Here we give the ionisation energy, band gap and electron affinity of 7 films with (110) faces that contain oxygen. The values come from LDA calculations in GPAW. The atomic positions and cells had been relaxed with r2SCAN before these runs.

```
crystal	crystal structure	film	ionisation energy (eV)	band gap (eV)	electron affinity (eV)
AlPO4(110)	C222_1	10.2 Å	8.342	5.2	3.182
SiO2(110)	rutile	8.9 Å	8.017	3.6	4.378
TiO2(110)	rutile	13.0 Å	7.676	2.0	5.658
YPO4(110)	I4_1/amd	12.2 Å	7.637	4.7	2.893
NbBiO4(110)	Cmc2_1	7.6 Å	7.074	2.2	4.849
HfO2(110)	I4_1/amd	8.4 Å	6.642	3.8	2.856
ZnO(110)	zinc blende	9.7 Å	6.263	1.1	5.147
```

The band gap is largest for AlPO4(110) (5.2 eV) and smallest for ZnO(110) (1.1 eV). As a rule, the electron affinity is smaller where the band gap is larger. The rule does not always hold. HfO2(110) and AlPO4(110) are a counterexample. With 5.2 eV against 3.8 eV, AlPO4(110) has the larger band gap. But its electron affinity is larger: 3.182 eV, against 2.856 eV for HfO2(110).